### Computed defect formation energy and density of states near the Fermi level for point defects in crystals that contain vanadium

All values below are calculated results, not measurements: defect formation energy and density of states near the Fermi level of 12 point defects in crystals that contain vanadium, obtained with r2SCAN using VASP.

| crystal | crystal structure | defect | defect formation energy (eV) | DOS within 0.4 eV of the Fermi level (states/eV per atom) |
|---|---|---|---|---|
| TaNb3VN5 | P3m1 | Nb vacancy (site 3 of 3), cell of 39 atoms | 4.0 | 0.22 |
| HfV2 | cubic Laves | V-on-Hf antisite, cell of 24 atoms | 0.5 | 2.01 |
| ZrVP | Pnma | V-on-P antisite, cell of 24 atoms | 4.9 | 0.57 |
| V5P3N | P6_3/mcm | O interstitial, cell of 37 atoms | 2.2 | 0.78 |
| TaV2 | cubic Laves | H interstitial, cell of 25 atoms | −0.8 | 1.23 |
| TiVSi2Ge2 | F222 | V vacancy, cell of 35 atoms | 2.8 | 0.38 |
| V5Mo | P-3m1 | Mo vacancy, cell of 35 atoms | 3.1 | 1.38 |
| V4W3 | I4/mmm | V vacancy (site 2 of 2), cell of 34 atoms | 3.5 | 1.01 |
| V6WN7 | R-3 | N interstitial, cell of 29 atoms | 4.1 | 0.48 |
| VNi2 | Immm | V-on-Ni antisite, cell of 27 atoms | 1.7 | 0.90 |
| VSiC2 | P3m1 | C vacancy (site 1 of 6), cell of 47 atoms | 1.4 | 0.36 |
| NbV3O8 | Cmmm | O interstitial, cell of 25 atoms | 0.9 | 0.20 |

In this set, density of states near the Fermi level does not follow defect formation energy in any clear way.

All defects are neutral. Energies refer to atoms exchanged with the pure elements.